Calculated volume per atom and density of crystals of the CdI2 type that contain oxygen

Consider the following 8 crystals of the CdI2 type that contain oxygen. Their volume per atom and density were calculated using VASP at the PBE level, and the results are given in the table. We should add that the mean atomic mass comes from the formula of each crystal rather than from the calculations.

\begin{tabular}{lrrr}
\hline
crystal & volume per atom (Å³) & mean atomic mass (u) & density (g/cm³) \\
\hline
Bi2O & 22.3 & 144.65 & 10.76 \\
Hg2O & 18.2 & 139.06 & 12.72 \\
Sn2O & 19.9 & 84.47 & 7.04 \\
SmO2 & 16.2 & 60.79 & 6.25 \\
Ti2O & 12.3 & 37.24 & 5.02 \\
CrO2 & 12.2 & 28.00 & 3.82 \\
Mg2O & 13.8 & 21.54 & 2.59 \\
CO2 & 8.0 & 14.67 & 3.03 \\
\hline
\end{tabular}

At one end of the range of densities stands Hg2O, with 12.72 g/cm³. At the other end is Mg2O, with 2.59 g/cm³. Crystals with a higher mean atomic mass tend, on the whole, to have a higher density as well.

Compare Bi2O with Hg2O: Bi2O has the higher mean atomic mass, 144.65 u as against 139.06 u, and yet its density (10.76 g/cm³) is lower than that of Hg2O (12.72 g/cm³). Although the atoms of Bi2O are heavier, it is the less dense of the two because they take up more room: 22.3 Å³ per atom against 18.2 Å³ for Hg2O. Since density is the mean atomic mass divided by the volume per atom, this accounts for the difference entirely.